**Boron-doped crystals that contain carbon: calculated density of states near the Fermi level and substitution energy**

For 13 boron-doped crystals that contain carbon I calculated the density of states near the Fermi level and substitution energy with PBE, running the calculations in Quantum ESPRESSO 7.5. The results are in the table that follows.

```
crystal	crystal structure	defect	DOS within 0.4 eV of the Fermi level (states/eV per atom)	substitution energy (eV)
Hf2TiC3	P-3m1	B-doped, cell of 24 atoms	0.19	1.1
Si2GeC	P3m1	B-doped, cell of 48 atoms	0.16	-1.0
TiTa2C3	P-3m1	B-doped, cell of 24 atoms	0.31	0.4
Nb2GaC	P6_3/mmc	B-doped, cell of 32 atoms	0.41	0.3
Ta4WC5	R-3m	B-doped, cell of 40 atoms	0.35	0.0
Hf5C2N3	C2/m	B-doped, cell of 30 atoms	0.22	2.3
HfC	rock salt	B-doped, cell of 32 atoms	0.17	1.3
TiNbC2	R-3m	B-doped, cell of 28 atoms	0.31	0.5
MoSi2C3	P3m1	B-doped, cell of 48 atoms	0.33	0.4
Si5C	P3m1	B-doped, cell of 24 atoms	0.11	-0.6
TaWSi2C4	P3m1	B-doped, cell of 32 atoms	0.36	1.2
NbC	I4/mmm	B-doped, +1.6% biaxial strain in the (001) plane, cell of 32 atoms	0.39	0.1
Ti2C	R-3m	B-doped, cell of 36 atoms	0.64	1.2
```

If I sort the crystals by substitution energy, the densities of states near the Fermi level show no clear pattern along the list. Of all the crystals here, B-doped Hf5C2N3 has the highest substitution energy (2.3 eV), while B-doped Si2GeC has the lowest (−1.0 eV).

The defects are neutral, and their energies are for atoms exchanged with the pure elements.